The following table gives minimum direct gap, surface energy and electron affinity for 9 films with (11-20) faces that contain iodine. Each value is a calculated one. The method is PBEsol, and the program is Quantum ESPRESSO.

```json
[
  {"crystal": "Y3Si2I(11-20)", "crystal structure": "P-3m1", "film": "4.1 Å", "minimum direct gap (eV)": 0.5, "surface energy (J/m²)": 1.09, "electron affinity (eV)": 3.361},
  {"crystal": "Cd2PI(11-20)", "crystal structure": "P3m1", "film": "10.9 Å", "minimum direct gap (eV)": 1.0, "surface energy (J/m²)": 0.26, "electron affinity (eV)": 4.036},
  {"crystal": "AgBiPI(11-20)", "crystal structure": "R3m", "film": "8.1 Å", "minimum direct gap (eV)": 1.0, "surface energy (J/m²)": 0.25, "electron affinity (eV)": 4.215},
  {"crystal": "Sr2IN(11-20)", "crystal structure": "R-3m", "film": "7.9 Å", "minimum direct gap (eV)": 1.0, "surface energy (J/m²)": 0.51, "electron affinity (eV)": 1.894},
  {"crystal": "BaSrPI(11-20)", "crystal structure": "R3m", "film": "4.6 Å", "minimum direct gap (eV)": 1.4, "surface energy (J/m²)": 0.51, "electron affinity (eV)": 1.881},
  {"crystal": "Hg2AsI(11-20)", "crystal structure": "R3m", "film": "6.7 Å", "minimum direct gap (eV)": 1.6, "surface energy (J/m²)": 0.10, "electron affinity (eV)": 3.934},
  {"crystal": "CaHgI2F2(11-20)", "crystal structure": "R-3m", "film": "7.8 Å", "minimum direct gap (eV)": 2.4, "surface energy (J/m²)": 0.04, "electron affinity (eV)": 4.037},
  {"crystal": "KNaI2(11-20)", "crystal structure": "R-3m", "film": "7.1 Å", "minimum direct gap (eV)": 3.2, "surface energy (J/m²)": 0.20, "electron affinity (eV)": 2.057},
  {"crystal": "BaSrI2F2(11-20)", "crystal structure": "R-3m", "film": "4.3 Å", "minimum direct gap (eV)": 3.6, "surface energy (J/m²)": 0.14, "electron affinity (eV)": 2.155}
]
```

The surface energy is highest for Y3Si2I(11-20), at 1.09 J/m². It is lowest for CaHgI2F2(11-20), at 0.04 J/m². The surface energy and the minimum direct gap tend to move in opposite directions. A higher surface energy usually goes with a smaller minimum direct gap. BaSrPI(11-20) and AgBiPI(11-20) break the pattern. The surface energy is 0.51 J/m² for BaSrPI(11-20) and 0.25 J/m² for AgBiPI(11-20). The minimum direct gap is 1.4 eV for BaSrPI(11-20) and 1.0 eV for AgBiPI(11-20), so that of BaSrPI(11-20) is larger.